Films with (100) faces: calculated ionisation energy, minimum direct gap and electron affinity

This table gives the ionisation energy, minimum direct gap and electron affinity of 8 films with (100) faces. Every value was computed with r2SCAN using VASP. All crystal structures had been relaxed with PBE before these calculations.

```
crystal          crystal structure    film  ionisation energy (eV)  minimum direct gap (eV)  electron affinity (eV)
Si3GeC2(100)                  Imm2   8.1 Å                     5.4                     0.53                    4.96
MgBe2Pb2S5(100)               C2/m   6.4 Å                     5.6                     1.79                    4.56
AgInTe2(100)               P-42_1m   7.3 Å                     5.3                     1.27                    4.32
Cs2SnCl6(100)                Fm-3m   7.6 Å                     7.5                     3.32                    4.20
ZrO2(100)                 P4_2/mnm   7.4 Å                     7.8                     4.10                    3.81
Pb3TeSe2(100)                 Immm  12.8 Å                     4.7                     1.34                    3.42
Al2O3(100)                    C2/m   5.8 Å                     7.3                     4.94                    2.45
CsClO3(100)                 Pmn2_1   9.8 Å                     6.5                     5.81                    0.75
```

Ionisation energy and minimum direct gap tend to rise together here: where the ionisation energy is higher, the minimum direct gap is usually larger too. Si3GeC2(100) and Pb3TeSe2(100) run against this tendency: Si3GeC2(100) has the higher ionisation energy of the two (5.4 eV against 4.7 eV), yet its minimum direct gap is smaller (0.53 eV against 1.34 eV).

The 3 crystals that contain oxygen have a mean ionisation energy of 7.2 eV, the others one of 5.7 eV. At 7.8 eV, the ionisation energy of ZrO2(100) is the highest listed. Pb3TeSe2(100) sits at the other end with 4.7 eV.